All values in the table were calculated with PBE in GPAW and give the minimum direct gap and bulk modulus of 7 crystals that contain bismuth.

```
crystal    structure  minimum direct gap (eV)  bulk modulus (GPa)
Ba2NbBiO6      Fm-3m                      2.2              124.29
LaTiBiO6        P312                      1.9              120.16
Al3BiSb2       I-4m2                      0.7               46.16
Al4BiSb3       P-4m2                      0.8               46.11
Li6BiAs       P4/mmm                      0.6               34.32
Na3Li3Bi2       P3m1                      0.2               19.19
K6BiAs        P4/mmm                      0.3               12.52
```

- As a tendency, a higher bulk modulus is found together with a larger minimum direct gap.
- Against this tendency, Al4BiSb3 has a larger minimum direct gap than Al3BiSb2 (0.8 eV and 0.7 eV) and still a lower bulk modulus (46.11 GPa and 46.16 GPa).
- Of all entries, Ba2NbBiO6 has the largest minimum direct gap and Na3Li3Bi2 the smallest minimum direct gap, with 2.2 eV and 0.2 eV.